For 7 crystals of space group P2/c, we calculate the minimum direct gaps with LAK, running the calculations in VASP, and collect the results in the table below. The structures come from an earlier relaxation with r2SCAN. The formula alone fixes the mean atomic mass, so this column is not a computed result.

| crystal | minimum direct gap (eV) | mean atomic mass (u) |
|---|---|---|
| YTaO4 | 5.13 | 55.6 |
| NaAuTe4 | 1.09 | 121.7 |
| LuTaO4 | 5.12 | 70.0 |
| NbInO4 | 3.99 | 45.3 |
| InAgW2O8 | 2.42 | 59.9 |
| LaTaO4 | 4.86 | 64.0 |
| TaInO4 | 4.67 | 60.0 |

Between NaAuTe4, at 1.09 eV, and YTaO4, at 5.13 eV, lie the minimum direct gaps of all the other crystals. In these crystals, the mean atomic mass does not follow the minimum direct gap in any clear way. On average, the minimum direct gap comes to 4.95 eV for the 4 crystals that contain tantalum and to 2.50 eV for the rest.